## Young's modulus, volume per atom and Poisson's ratio for a set of crystals that contain chromium

This section reports Young's modulus, volume per atom and Poisson's ratio of 13 crystals that contain chromium, computed with PET-OMat-S in UPET.

```
crystal,structure,Young's modulus (GPa),volume per atom (Å³),Poisson's ratio
TiCrN2,P-3m1,342.13,9.205,0.2471
CrNi5,Cmmm,249.06,10.860,0.2827
TiCrN2,Fd-3m,286.45,9.145,0.2889
Cr4CdCoO8,F-43m,183.20,11.486,0.3087
Cr2WMoN2,P4mm,353.43,10.682,0.3093
TiCrH,Amm2,191.26,10.052,0.3117
HfCrC,P3m1,169.16,12.983,0.3170
Cr3NiC4,Pmmm,309.51,8.438,0.3180
Nb4Cr2C3,P-3m1,217.12,12.909,0.3222
Li3CrS4,P-43m,11.70,25.969,0.3370
Cr2GaCo,Heusler,138.92,12.620,0.3538
Cr2CdS4,spinel,65.56,19.612,0.3588
CrCuS2,R-3m,60.75,18.568,0.3674
```

Of the crystals listed, Cr2WMoN2 has the highest Young's modulus, at 353.43 GPa, and Li3CrS4 the lowest, at 11.70 GPa. There is a tendency for the volume per atom to be smaller in crystals whose Young's modulus is higher, with some exceptions.

Cr2WMoN2 and TiCrN2 (Fd-3m) do not follow this tendency. Cr2WMoN2 has the higher Young's modulus (353.43 GPa against 286.45 GPa), but its volume per atom (10.682 Å³) is larger than that of TiCrN2 (Fd-3m) (9.145 Å³). Averaged over the 3 crystals that contain sulfur, the Young's modulus is 46.00 GPa, against 244.02 GPa for the remaining crystals.